The net spin moment per atom and degree of spin polarisation near the Fermi level in this table were calculated for 13 crystals that contain oxygen with LAK. The calculations were run in VASP. Structural relaxation had been done earlier, with PBE. The mean atomic mass follows from the formula, so it is not a calculated result.

```
crystal	net moment per atom (μB)	degree of spin polarisation (%)	mean atomic mass (u)
Ba2LaIrO6 (Fm-3m)	0.20	100.0	70.2
Ba2InReO6 (Fm-3m)	0.20	100.0	67.2
NbFePb2O6 (P4/mmm)	0.50	32.2	65.9
HfRuSn2O6 (C2/m)	0.20	99.3	61.3
NiAg2O2 (R-3m)	0.18	83.0	61.3
BaHfTi2O6 (P4/mmm)	0.09	31.6	50.8
PrTiSO2 (P4/mmm)	0.50	68.0	50.6
TiTaO4 (I-4m2)	0.14	80.3	48.8
Sm2TiAlO6 (R-3)	1.10	100.0	47.2
NaLaRu2O6 (I-42m)	0.40	97.5	46.0
MnFeSb2O6 (Cm)	0.86	47.0	45.0
Sr2VSbO6 (P4/mmm)	0.20	100.0	44.4
TiNbO4 (Imm2)	0.16	93.2	34.1
```

Of all entries, BaHfTi2O6 has the smallest net spin moment per atom at 0.09 μB, and Sm2TiAlO6 the largest at 1.10 μB. For the crystals listed, the degree of spin polarisation near the Fermi level and the net spin moment per atom appear to be unrelated in any clear way. NbFePb2O6 and BaHfTi2O6 have nearly the same degree of spin polarisation near the Fermi level, 32.2 % and 31.6 %, but clearly different net spin moments per atom, 0.50 μB and 0.09 μB.